6 indium-doped crystals that contain germanium are listed below with their distance to the site's neighbours and change in volume per atom. All values were calculated with rev-vdW-DF2 in CP2K.

<table>
<tr><th>crystal</th><th>crystal structure</th><th>defect</th><th>mean distance to neighbours (Å)</th><th>change in volume (%)</th></tr>
<tr><td>LaIrGe3</td><td>I4mm</td><td>In-doped, cell of 25 atoms</td><td>2.599</td><td>1.4</td></tr>
<tr><td>Ge</td><td>P6_3/mmc</td><td>In-doped, cell of 32 atoms</td><td>2.604</td><td>1.4</td></tr>
<tr><td>SiGe</td><td>R3m</td><td>In-doped, cell of 30 atoms</td><td>2.578</td><td>2.1</td></tr>
<tr><td>Ge7Sn</td><td>P3m1</td><td>In-doped, cell of 32 atoms</td><td>2.637</td><td>−0.3</td></tr>
<tr><td>Ge3SnTe3Se</td><td>Pm</td><td>In-doped, cell of 32 atoms</td><td>3.142</td><td>−0.8</td></tr>
<tr><td>SiGe2Sn</td><td>R3m</td><td>In-doped, cell of 28 atoms</td><td>2.619</td><td>−0.3</td></tr>
</table>

In-doped Ge3SnTe3Se has the largest distance to the site's neighbours in the table (3.142 Å), and In-doped SiGe has the smallest distance to the site's neighbours (2.578 Å). In most cases, the change in volume per atom is smaller where the distance to the site's neighbours is larger.